Crystals of four elements: net spin moments per atom

In this section I turn to 11 crystals of four elements. Their net spin moments per atom, as listed below, come from calculations with HSE06 that I carried out in the unnamed plane-wave code. Before these calculations, I relaxed the structures with a different method, rVV10. The mean atomic mass is derived from the formula of each crystal and not from the calculations.

| crystal | net moment per atom (μB) | mean atomic mass (u) |
|---|---|---|
| FeC2S2N2 (P-1) | 0.000 | 24.6 |
| MnAlCl2O2 (Pmm2) | 0.667 | 30.8 |
| FePtH4O4 (P2/m) | 0.200 | 31.9 |
| Ti2MnSe2S4 (P3m1) | 0.333 | 48.5 |
| VWSeS3 (P3m1) | 0.167 | 68.3 |
| TaFePb2O6 (Pmm2) | 0.500 | 74.7 |
| Pt2ReSnS8 (Cm) | 0.250 | 79.3 |
| ReSnSeS3 (P3m1) | 0.500 | 80.0 |
| V3WTe4S4 (P3m1) | 0.277 | 81.3 |
| Re2TeSeS2 (P3m1) | 0.223 | 107.2 |
| ReWTe2Se2 (P3m1) | 0.167 | 130.5 |

Of the crystals in the table, MnAlCl2O2 has the largest net spin moment per atom, 0.667 μB, and FeC2S2N2 the smallest, 0.000 μB. I have looked for a pattern linking net spin moment per atom and mean atomic mass in these data and found none that is clear. Among the crystals that contain oxygen, of which there are 3, the net spin moment per atom averages 0.456 μB, while among the rest it averages 0.240 μB.